### Defect formation energy and outward shift of the neighbours of selenium vacancies

What follows are the calculated defect formation energy and outward shift of the neighbours of 11 selenium vacancies. The method was SevenNet-l3i5+D3(BJ), and the program was SevenNet.

| crystal | crystal structure | defect | defect formation energy (eV) | mean outward shift of neighbours (Å) |
|---|---|---|---|---|
| GaInSeS | – | Se vacancy, sheet, cell of 35 atoms | 2.3 | 0.38 |
| ZrHf3Se3S5 | Cm | Se vacancy (site 1 of 3), cell of 23 atoms | 3.3 | 0.12 |
| Hf3TiSe8 | P2/m | Se vacancy (site 2 of 4), cell of 23 atoms | 3.3 | 0.10 |
| W2Se3S | Pmn2_1 | Se vacancy (site 3 of 3), cell of 23 atoms | 2.6 | 0.02 |
| WMoSe3S | P3m1 | Se vacancy (site 3 of 3), cell of 23 atoms | 2.6 | 0.02 |
| Al4Se3S | P3m1 | Se vacancy (site 3 of 3), cell of 31 atoms | 3.0 | -0.08 |
| YGaSe3 | P3m1 | Se vacancy (next to 3 Ga), cell of 34 atoms | 2.8 | -0.14 |
| As2Se3 | C2/m | Se vacancy (site 1 of 3), cell of 29 atoms | 1.1 | -0.19 |
| InSe | R3m | Se vacancy (site 1 of 2), cell of 27 atoms | 2.0 | -0.21 |
| Se | P3_221 | Se vacancy, cell of 26 atoms | 0.9 | -0.55 |
| TeSe | P3_221 | Se vacancy, cell of 23 atoms | 0.3 | -1.16 |

In most cases, the crystals with the larger outward shift of the neighbours also show the higher defect formation energy. The tendency does not hold for the Se vacancy in GaInSeS and the Se vacancy in Al4Se3S. Of the two, the Se vacancy in GaInSeS has the larger outward shift of the neighbours, at 0.38 Å compared with -0.08 Å. But its defect formation energy of 2.3 eV is lower than the 3.0 eV of the Se vacancy in Al4Se3S. The outward shift of the neighbours spans a range from -1.16 Å for the Se vacancy in TeSe to 0.38 Å for the Se vacancy in GaInSeS. Split the table in two. The 5 crystals that contain sulfur average 0.09 Å in outward shift of the neighbours, and the remaining ones average -0.36 Å. All defects here are neutral. Their energies assume that atoms are exchanged with the pure elements.